For 6 crystals of four elements, the density of states near the Fermi level, net spin moment per atom and degree of spin polarisation near the Fermi level were computed at the RPBE level with GPAW. The values are given in the table. Prior to these calculations, the structures were relaxed with PBE.

| crystal | DOS within 0.2 eV of the Fermi level (states/eV per atom) | net moment per atom (μB) | degree of spin polarisation (%) |
|---|---|---|---|
| MnCoPd3Pt3 (P-4m2) | 1.096 | 0.97 | 23.47 |
| Ce2AlCo2As (P4mm) | 1.773 | 0.41 | 74.91 |
| CsKFe4As4 (Cmmm) | 0.786 | 0.33 | 66.87 |
| CrMoCN (R3m) | 0.398 | 0.32 | 12.13 |
| K2NiAgF6 (Fm-3m) | 0.164 | 0.10 | 99.49 |
| La2CoNiS6 (R-3) | 0.525 | 0.10 | 10.11 |

The extremes of the density of states near the Fermi level were 1.773 states/eV per atom for Ce2AlCo2As and 0.164 states/eV per atom for K2NiAgF6. Across the table, the density of states near the Fermi level and the net spin moment per atom mostly increased together.

The comparison of Ce2AlCo2As with MnCoPd3Pt3 ran counter to this: a density of states near the Fermi level of 1.773 states/eV per atom against 1.096 states/eV per atom came with a net spin moment per atom of 0.41 μB against 0.97 μB, so the net spin moment per atom of Ce2AlCo2As was smaller. Grouping the crystals showed a mean density of states near the Fermi level of 1.131 states/eV per atom for the 3 that contain cobalt, against 0.449 states/eV per atom for all others.